All 8 films with (11-20) faces in the table were run with LDA in CP2K 2026.2, and the columns give ionisation energy and band gap. The crystal structures had been relaxed with PBE before these calculations.

| crystal | crystal structure | film | ionisation energy (eV) | band gap (eV) |
|---|---|---|---|---|
| AlInO3(11-20) | R3c | 5.2 Å | 6.75 | 1.375 |
| Cd3SeS2(11-20) | P3m1 | 6.4 Å | 5.96 | 1.531 |
| Al2AsP(11-20) | P3m1 | 9.9 Å | 5.68 | 1.644 |
| Al2Ga2PN3(11-20) | P3m1 | 6.6 Å | 5.26 | 1.198 |
| In5As4N(11-20) | R3m | 8.5 Å | 5.16 | 0.559 |
| AlInBi2(11-20) | R-3m | 4.3 Å | 4.66 | 0.178 |
| Si3GeSn2(11-20) | P3m1 | 8.4 Å, H-capped | 4.54 | 1.093 |
| Cs6IClO2(11-20) | P-6m2 | 12.2 Å | 2.27 | 0.847 |

By and large, the band gap is larger for crystals whose ionisation energy is higher. Not every crystal follows the trend. For AlInO3(11-20) the ionisation energy is 6.75 eV, higher than the 5.68 eV of Al2AsP(11-20), and still its band gap (1.375 eV) is smaller than that of Al2AsP(11-20) (1.644 eV). There is also a mismatch between In5As4N(11-20) and Si3GeSn2(11-20). With 5.16 eV, In5As4N(11-20) has a higher ionisation energy than Si3GeSn2(11-20) at 4.54 eV, and still the band gap of In5As4N(11-20), 0.559 eV, is smaller than the 1.093 eV found for Si3GeSn2(11-20). Averaged over the 3 crystals that contain indium, the band gap is 0.704 eV, compared with 1.263 eV for the rest. With ionisation energy values of 5.26 eV and 5.16 eV, Al2Ga2PN3(11-20) and In5As4N(11-20) are nearly matched, whereas their band gap comes out at 1.198 eV and 0.559 eV.